**Results for point defects in crystals that contain oxygen: maximum gap near the Fermi level and maximum atomic spin moment**

For 9 point defects in crystals that contain oxygen, the table gives the maximum gap near the Fermi level and maximum atomic spin moment. These are calculated values, obtained with optB88-vdW in SIESTA 5.4.2. We took the structures as relaxed with r2SCAN and did not relax them again.

\begin{tabular}{lrrrr}
\hline
crystal & crystal structure & defect & max. gap near the Fermi level (eV) & max. spin moment of an atom (μB) \\
\hline
Ca2VO3 & C2/m & O vacancy (next to 3 Ca and 3 V), cell of 47 atoms & 0.8 & 2.4 \\
La2O3 & P-3m1 & 5.56\% Si & 1.0 & 1.2 \\
SrAu2O4 & I4\_1/a & Au vacancy, cell of 27 atoms & 1.1 & 0.6 \\
BPO4 & I-4 & Si-doped, cell of 30 atoms & 5.5 & 0.4 \\
Si3GeO8 & C2 & B-doped, cell of 24 atoms & 4.5 & 0.3 \\
Na2MoO4 & spinel & Nb-doped, cell of 28 atoms & 4.1 & 0.2 \\
La3SO3 & R-3 & Sb-doped, cell of 28 atoms & 0.5 & 0.1 \\
AlIn3O6 & R3 & Hg-doped, cell of 40 atoms & 1.4 & 0.1 \\
K3TaO8 & I-42m & Hf-doped, cell of 48 atoms & 3.1 & 0.1 \\
\hline
\end{tabular}

In this table there is no clear relation between the maximum atomic spin moment and the maximum gap near the Fermi level. In this table, Si-doped BPO4 has the largest maximum gap near the Fermi level, at 5.5 eV, and Sb-doped La3SO3 the smallest, at 0.5 eV.